### Net spin moment per atom and degree of spin polarisation near the Fermi level of selected crystals that contain sulfur

The table lists the net spin moment per atom and degree of spin polarisation near the Fermi level of 8 crystals that contain sulfur, calculated at the LDA level with FLEUR MaX-R8.1. Structural relaxation preceded the present calculations and was carried out with PBE+D3(BJ).

| crystal | net moment per atom (μB) | degree of spin polarisation (%) |
|---|---|---|
| ZrVSe2S2 (P-3m1) | 0.2 | 51 |
| VSbS4 (P3m1) | 0.2 | 33 |
| VSnSeS3 (P3m1) | 0.2 | 64 |
| HfVS4 (P2/m) | 0.1 | 50 |
| VSn2S6 (P-3m1) | 0.1 | 82 |
| NbVS4 (P-6m2) | 0.1 | 12 |
| VSbS4 (P-6m2) | 0.1 | 21 |
| Hf2VS6 (C2/m) | 0.1 | 65 |

The degree of spin polarisation near the Fermi level ranges from 12 % for NbVS4 to 82 % for VSn2S6. No consistent trend connects the degree of spin polarisation near the Fermi level with the net spin moment per atom in the present data.